# Calculated net spin moment per atom and density of states near the Fermi level for crystals that contain copper

Here we look at 15 crystals that contain copper. Their net spin moment per atom and density of states near the Fermi level were calculated with LDA, using SIESTA, and are given in the table. For the crystal structures we relied on a previous relaxation done with PBEsol. Unlike the other columns, the mean atomic mass is taken from the formula and not from the calculations.

| crystal | structure | mean atomic mass (u) | net moment per atom (μB) | DOS within 0.2 eV of the Fermi level (states/eV per atom) |
|---|---|---|---|---|
| Mn2CuAgAs2 | P-4m2 | 72 | 0.000 | 0.322 |
| Mn2CuAgP2 | Pmm2 | 57 | 0.000 | 0.342 |
| Ba2CuWO6 | Fm-3m | 62 | 0.000 | 0.393 |
| RbVCuN2 | P-4m2 | 46 | 0.056 | 0.507 |
| Al3CoCu3 | R3m | 47 | 0.060 | 0.520 |
| Mn2CuAgSb2 | P-4m2 | 87 | 0.000 | 0.572 |
| AlCoCu | Imma | 50 | 0.261 | 0.708 |
| CoCu | CsCl type | 61 | 0.714 | 0.881 |
| CuAg2Rh | P4/mmm | 96 | 0.070 | 0.885 |
| FeCo3Cu3W | P-4m2 | 76 | 0.502 | 0.933 |
| Co3Cu4 | R-3m | 62 | 0.591 | 1.020 |
| Co3Cu5 | Im-3m | 62 | 0.447 | 1.028 |
| Co6Cu | R-3m | 60 | 1.316 | 1.044 |
| MnNi5CuPt | Pmmm | 76 | 0.678 | 1.414 |
| CuRh2 | I4/mcm | 90 | 0.006 | 2.207 |

- We split the table into the 7 crystals that contain cobalt and the others. The mean net spin moment per atom is 0.556 μB for the first group and 0.101 μB for the second.
- Crystals with a larger net spin moment per atom mostly also have a higher density of states near the Fermi level.
- CoCu and CuRh2 depart from this pattern. The net spin moment per atom is larger for CoCu (0.714 μB) than for CuRh2 (0.006 μB), yet the density of states near the Fermi level of CoCu, at 0.881 states/eV per atom, is lower than the 2.207 states/eV per atom found for CuRh2.